**Computed values of density and volume per atom for crystals that contain sodium**

Calculations with PET-OMat-S+D3(BJ) in UPET gave the density and volume per atom of 11 crystals that contain sodium, which are collected in this table.

```
crystal              density (g/cm³)  volume per atom (Å³)
NaLiAlCoO4 (Cm)                 4.28                 8.732
Na2Sb4O11 (R-3c)                5.76                12.022
Na2Zn2O3 (P4_32_12)             4.14                12.864
Na2S3 (Cmc2_1)                  2.34                20.216
Na6AsPS8 (P-4)                  2.52                20.572
Na3AlP2 (Ibam)                  2.07                21.109
NaNbS3 (R3m)                    3.09                22.790
NaNdS2 (R-3m)                   4.08                23.532
K3Na2Cl5 (Immm)                 2.08                27.142
Na2CaSe2 (Ibam)                 2.82                28.781
NaCl (zinc blende)              1.67                28.974
```

In most cases, a higher density went with a smaller volume per atom. One counterexample was NaNdS2, whose density of 4.08 g/cm³ was higher than that of Na2S3, at 2.34 g/cm³. Its volume per atom, 23.532 Å³, was nevertheless larger than the 20.216 Å³ found for Na2S3. For NaNdS2 the mean atomic mass was 58 u, and for Na2S3 it was 28 u. This difference made NaNdS2 the denser of the two, even though its volume per atom was larger. The values for Na2CaSe2 and Na3AlP2 did not follow the tendency either. The density was 2.82 g/cm³ for Na2CaSe2 and 2.07 g/cm³ for Na3AlP2, so it was higher for Na2CaSe2, and yet the volume per atom of Na2CaSe2, at 28.781 Å³, was larger than the 21.109 Å³ of Na3AlP2. Na2CaSe2 was denser than Na3AlP2 despite its larger volume per atom. Its mean atomic mass of 49 u, against 26 u for Na3AlP2, accounted for this. A mean density of 4.73 g/cm³ was found for the 3 crystals that contain oxygen, compared with 2.58 g/cm³ for the remaining ones.